This entry collects the change in volume per atom and distance to the site's neighbours of 13 point defects in crystals that contain cobalt. All values come from MACE-MPA-0 calculations run in MACE.

| crystal | crystal structure | defect | change in volume (%) | mean distance to neighbours (Å) |
|---|---|---|---|---|
| ScCo3B2 | P6/mmm | 16.7% C | -1.19 | 1.96 |
| Fe9Co7 | Pm-3m | Al-doped, cell of 32 atoms | 0.56 | 2.53 |
| CoSe2 | Pa-3 | 6.25% Cl | -0.03 | 2.54 |
| CoNiSi4 | P4/mmm | Ga-doped, cell of 24 atoms | 3.49 | 2.51 |
| CoMoGe | P-62m | As-doped, cell of 27 atoms | -0.31 | 2.50 |
| Al5Co2 | P6_3/mmc | Ni-doped, cell of 28 atoms | -1.44 | 2.74 |
| CaCo2As2 | I4/mmm | 10% Ge | -0.74 | 2.34 |
| CoCu | R-3m | 25% Al | 1.52 | 2.54 |
| Al2CoCu | P4/mmm | 25% Mn | 0.39 | 2.69 |
| Fe3CoNi3Pt5 | P2/m | 16.7% Al | 0.17 | 2.67 |
| Al6CoRh2Ru3 | Cmmm | Pt-doped, cell of 48 atoms | 0.67 | 2.66 |
| Al4CoCu2Ir | P4mm | 12.5% Ge | 1.20 | 2.62 |
| Fe8CoNi7 | P2/m | 14.3% Cu | 0.54 | 2.54 |

Across these crystals, knowing the distance to the site's neighbours says little about the change in volume per atom. Although CoSe2 with 6.25% Cl and Ga-doped CoNiSi4 are almost equal in distance to the site's neighbours (2.54 Å and 2.51 Å), they differ markedly in change in volume per atom (-0.03 % and 3.49 %).